Maximum gap near the Fermi level and maximum atomic spin moment of point defects in crystals that contain oxygen: calculated values

We calculated the maximum gap near the Fermi level and maximum atomic spin moment of 20 point defects in crystals that contain oxygen with HSE06, using Quantum ESPRESSO 7.5, and collected the results in the table below. The calculations were carried out on structures relaxed with r2SCAN.

```
crystal     crystal structure                                      defect  max. gap near the Fermi level (eV)  max. spin moment of an atom (μB)
BaSrTi2O6                P4mm                                     16.7% N                                 1.0                             0.663
TiSi3O8                  P2/m                                     12.5% N                                 2.7                             0.622
CaCu2O2              I4_1/amd                                      25% Co                                 2.2                             1.799
Sr2ZrTiO6                I4/m                                     16.7% N                                 0.7                             0.619
KLaTi2O6               P4/mmm                                     16.7% N                                 1.1                             0.685
TiSiO4                  F-43m                   V-doped, cell of 24 atoms                                 2.5                             0.690
Sr3V2O8                  R-3m                  Rb-doped, cell of 52 atoms                                 3.4                             0.089
ZrSiO4                 I4_1/a                Zr vacancy, cell of 23 atoms                                 2.9                             0.856
TiZn2O4                P4_322            H interstitial, cell of 29 atoms                                 2.8                             0.371
Li3TaO4                 I-43m                  Zn-doped, cell of 32 atoms                                 3.6                             0.198
MgZn2O3                  Imm2                                      25% Mn                                 2.0                             4.016
Li2Ti6O13                C2/m                                     7.69% N                                 1.8                             0.611
TiO2                   P6_222                                    16.7% Br                                 3.4                             0.333
Li2TiO3                  C2/c         Li-on-Ti antisite, cell of 36 atoms                                 2.1                             0.613
MgSiP2O8                 Amm2   P vacancy (site 2 of 2), cell of 23 atoms                                 2.6                             0.540
Ba3MgNb2O9              P-3m1  Ba vacancy (site 1 of 2), cell of 29 atoms                                 2.7                             0.454
Sr3P2O8                  R-3m  Sr vacancy (6-fold site), cell of 51 atoms                                 6.7                             0.115
Ca3WO6                 P2_1/c                                    8.33% Cl                                 2.8                             0.400
Sc2TaNbO8                Immm                                     12.5% N                                 1.5                             0.634
Ta3NbO10                   Cm                                       10% N                                 2.6                             0.603
```

Among these crystals, the maximum gap near the Fermi level was largest for the Sr vacancy in Sr3P2O8, with 6.7 eV, and smallest for Sr2ZrTiO6 with 16.7% N, with 0.7 eV. In general, a larger maximum atomic spin moment went together with a smaller maximum gap near the Fermi level, although not in every case.

The comparison of the Zr vacancy in ZrSiO4 with Li2Ti6O13 with 7.69% N ran counter to this: a maximum atomic spin moment of 0.856 μB against 0.611 μB came with a maximum gap near the Fermi level of 2.9 eV against 1.8 eV, so the maximum gap near the Fermi level of the Zr vacancy in ZrSiO4 was larger. CaCu2O2 with 25% Co and Sr2ZrTiO6 with 16.7% N formed a further exception: the maximum atomic spin moment of CaCu2O2 with 25% Co was larger (1.799 μB against 0.619 μB), whereas its maximum gap near the Fermi level was larger (2.2 eV against 0.7 eV).